Computed work function and density of states near the Fermi level of films that contain titanium

Listed here are 10 films that contain titanium together with their work function and density of states near the Fermi level. The calculations used r2SCAN+rVV10 as implemented in VASP. The calculations start from structures already relaxed with PBEsol.

```json
[
  {"crystal": "TiW(010)", "crystal structure": "Cmmm", "film": "6.8 Å", "work function (eV)": 4.897, "DOS within 0.2 eV of the Fermi level (states/eV per atom)": 1.487},
  {"crystal": "TiGe2(010)", "crystal structure": "Fddd", "film": "4.3 Å", "work function (eV)": 4.727, "DOS within 0.2 eV of the Fermi level (states/eV per atom)": 0.607},
  {"crystal": "TiNi(010)", "crystal structure": "P2_1/m", "film": "6.0 Å", "work function (eV)": 4.350, "DOS within 0.2 eV of the Fermi level (states/eV per atom)": 1.172},
  {"crystal": "Ti3Sn(001)", "crystal structure": "Cmcm", "film": "4.7 Å", "work function (eV)": 4.347, "DOS within 0.2 eV of the Fermi level (states/eV per atom)": 1.766},
  {"crystal": "TiSiGe(001)", "crystal structure": "C2/c", "film": "10.8 Å", "work function (eV)": 4.022, "DOS within 0.2 eV of the Fermi level (states/eV per atom)": 0.602},
  {"crystal": "TiSi(100)", "crystal structure": "Cmmm", "film": "5.4 Å", "work function (eV)": 4.010, "DOS within 0.2 eV of the Fermi level (states/eV per atom)": 0.781},
  {"crystal": "TiNbSi2(010)", "crystal structure": "–", "film": "8 Å, Nb at the surface", "work function (eV)": 3.843, "DOS within 0.2 eV of the Fermi level (states/eV per atom)": 0.746},
  {"crystal": "HfTiSi2(100)", "crystal structure": "–", "film": "7 Å, Ti at the surface", "work function (eV)": 3.829, "DOS within 0.2 eV of the Fermi level (states/eV per atom)": 0.527},
  {"crystal": "Ti3Nb2N5(001)", "crystal structure": "Immm", "film": "7.6 Å", "work function (eV)": 3.394, "DOS within 0.2 eV of the Fermi level (states/eV per atom)": 0.471},
  {"crystal": "ZrHf2Ti2N5(010)", "crystal structure": "Imm2", "film": "4.4 Å", "work function (eV)": 2.953, "DOS within 0.2 eV of the Fermi level (states/eV per atom)": 0.552}
]
```

- As a rule, the entries with a larger work function are also those with a higher density of states near the Fermi level.
- The trend does not hold for TiGe2(010) and Ti3Sn(001). Although the work function of TiGe2(010) is larger (4.727 eV versus 4.347 eV), its density of states near the Fermi level is lower (0.607 states/eV per atom versus 1.766 states/eV per atom).
- Another case runs against the tendency. The work function of TiSiGe(001) (4.022 eV) is larger than that of TiNbSi2(010) (3.843 eV), whereas the density of states near the Fermi level of TiSiGe(001) (0.602 states/eV per atom) is lower than the density of states near the Fermi level of TiNbSi2(010) (0.746 states/eV per atom).
- Ti3Sn(001) and Ti3Nb2N5(001) mark the two ends of the range in density of states near the Fermi level, with 1.766 states/eV per atom and 0.471 states/eV per atom.